We calculated the effective hole mass and mean nearest-neighbour distance of 10 crystals that contain nitrogen with r2SCAN. The calculations were run in VASP. The results are in the table.

```json
[
  {"crystal": "YGa2N3 (P2_1/m)", "hole mass (mₑ)": 0.8, "mean nearest-neighbour distance (Å)": 1.98},
  {"crystal": "AlHgNO (Pmma)", "hole mass (mₑ)": 1.2, "mean nearest-neighbour distance (Å)": 1.86},
  {"crystal": "YScAlInN4 (P2/m)", "hole mass (mₑ)": 0.8, "mean nearest-neighbour distance (Å)": 2.20},
  {"crystal": "Sc2In2BN5 (R3m)", "hole mass (mₑ)": 0.7, "mean nearest-neighbour distance (Å)": 2.18},
  {"crystal": "Y2ScInN4 (R3m)", "hole mass (mₑ)": 0.4, "mean nearest-neighbour distance (Å)": 2.35},
  {"crystal": "LuZrNO2 (Pmma)", "hole mass (mₑ)": 0.5, "mean nearest-neighbour distance (Å)": 2.08},
  {"crystal": "ScInN2 (R3m)", "hole mass (mₑ)": 0.9, "mean nearest-neighbour distance (Å)": 2.12},
  {"crystal": "Al5BN6 (P3m1)", "hole mass (mₑ)": 0.8, "mean nearest-neighbour distance (Å)": 1.80},
  {"crystal": "Ca2AuN (Heusler)", "hole mass (mₑ)": 0.3, "mean nearest-neighbour distance (Å)": 2.91},
  {"crystal": "Sc4InN5 (I4/mmm)", "hole mass (mₑ)": 0.4, "mean nearest-neighbour distance (Å)": 2.24}
]
```

The mean nearest-neighbour distance is largest for Ca2AuN, at 2.91 Å. It is smallest for Al5BN6, at 1.80 Å. The effective hole mass and the mean nearest-neighbour distance tend to move in opposite directions. A crystal with a larger effective hole mass usually has a smaller mean nearest-neighbour distance. The trend does not hold for YScAlInN4 and LuZrNO2. YScAlInN4 has an effective hole mass of 0.8 mₑ and LuZrNO2 one of 0.5 mₑ. Still, the mean nearest-neighbour distance of YScAlInN4 is larger: 2.20 Å against 2.08 Å. We cannot tell from these calculations whether every crystal here can be made. Some are only on paper.